**On the maximum atomic spin moments of crystals that contain boron**

The table lists maximum atomic spin moments for 6 crystals that contain boron, calculated with PBEsol in PySCF 2.15.1. The mean atomic mass is taken from the formula rather than computed.

\begin{tabular}{lrrr}
\hline
crystal & structure & max. spin moment of an atom (μB) & mean atomic mass (u) \\
\hline
PrB6 & Pm-3m & 2.50 & 29.4 \\
NdB6 & Pm-3m & 3.39 & 29.9 \\
SmB5C & P4mm & 5.96 & 30.9 \\
GdB6 & Pm-3m & 7.00 & 31.7 \\
LaGdB12 & Fm-3m & 7.04 & 30.4 \\
GdCo3B2 & P6/mmm & 7.15 & 59.3 \\
\hline
\end{tabular}

GdCo3B2 shows the largest maximum atomic spin moment here (7.15 μB), while PrB6 shows the smallest (2.50 μB). Crystals whose mean atomic mass is higher tend to have a larger maximum atomic spin moment as well.

An exception: SmB5C has the higher mean atomic mass (30.9 u against 30.4 u for LaGdB12) but a smaller maximum atomic spin moment (5.96 μB against 7.04 μB). NdB6 and LaGdB12 have nearly the same mean atomic mass (29.9 u, 30.4 u) but clearly different maximum atomic spin moments (3.39 μB, 7.04 μB).